Minimum direct gap and effective electron mass across crystals of three elements

Below are calculated values of the minimum direct gap and effective electron mass for 14 crystals of three elements. The method throughout was rev-vdW-DF2, run in CP2K 2026.2. The crystal structures had been relaxed beforehand with PBE+D3(BJ).

| crystal | structure | minimum direct gap (eV) | electron mass (mₑ) |
|---|---|---|---|
| B6PN5 | Amm2 | 1.15 | 0.4 |
| PtSnS4 | P2/m | 1.02 | 0.5 |
| GaInS2 | R3m | 0.73 | 0.1 |
| AlB7As8 | P-6m2 | 0.56 | 0.4 |
| Sn3Se5S | P3m1 | 0.78 | 0.3 |
| AlB7P8 | P-6m2 | 0.69 | 0.4 |
| In3Se2S | Cm | 0.33 | 0.1 |
| Pd3P2S8 | P-3m1 | 1.50 | 1.0 |
| WSeS | P6_3mc | 1.73 | 0.5 |
| ZrSeS | P3m1 | 1.19 | 0.5 |
| Zn2PI | R3m | 0.80 | 0.1 |
| AsPO4 | Pnma | 4.82 | 1.2 |
| In2PCl | R3m | 1.17 | 0.2 |
| Ga3InS4 | P3m1 | 1.04 | 0.2 |

- Taken across the table, the crystals with the larger effective electron mass mostly show the larger minimum direct gap too.
- It does not hold for AlB7As8 against Zn2PI: effective electron mass 0.4 mₑ against 0.1 mₑ, but minimum direct gap 0.56 eV against 0.80 eV, so the minimum direct gap of AlB7As8 is smaller.
- Likewise for AlB7P8 and In2PCl, where AlB7P8 has the larger effective electron mass of the two at 0.4 mₑ (against 0.2 mₑ for In2PCl) but a minimum direct gap of 0.69 eV, which is smaller than the 1.17 eV found for In2PCl.
- The largest minimum direct gap in the table belongs to AsPO4 (4.82 eV), and the smallest to In3Se2S (0.33 eV).